# Table of minimum direct gaps for crystals that contain indium

In this experiment 13 crystals that contain indium were calculated with r2SCAN in VASP 6.6.1, and their minimum direct gaps are set out below. The structures used here come from an earlier relaxation carried out with PBEsol. The mean atomic mass is not a calculated result. It follows directly from the chemical formula.

| crystal | structure | mean atomic mass (u) | minimum direct gap (eV) |
|---|---|---|---|
| InSb | wurtzite | 118.3 | 0.2 |
| Ga2InSb3 | C222_1 | 103.3 | 0.2 |
| GaInAsP | R3m | 72.6 | 0.3 |
| GaIn2N3 | Imm2 | 56.9 | 0.4 |
| InAu7O4 | C2/m | 129.8 | 0.8 |
| GaIn2P3 | I-4m2 | 65.4 | 1.3 |
| In2S3 | R-3c | 65.2 | 1.4 |
| YIn2N3 | P-3m1 | 60.1 | 1.5 |
| AlGa2In3N6 | Amm2 | 49.6 | 1.7 |
| ScInCdO4 | R3m | 48.0 | 1.7 |
| In6TeO12 | R-3 | 53.1 | 1.8 |
| Y2ScInN4 | R-3m | 49.2 | 1.9 |
| YScInN3 | C2/m | 48.5 | 1.9 |

The 3 crystals that contain scandium have a mean minimum direct gap of 1.8 eV, the remainder one of 1.0 eV. Sorting the table by mean atomic mass shows the minimum direct gap decreasing for the most part. A departure from this is found for InAu7O4 and Ga2InSb3. Although the mean atomic mass of InAu7O4 is higher (129.8 u versus 103.3 u), its minimum direct gap is larger (0.8 eV versus 0.2 eV).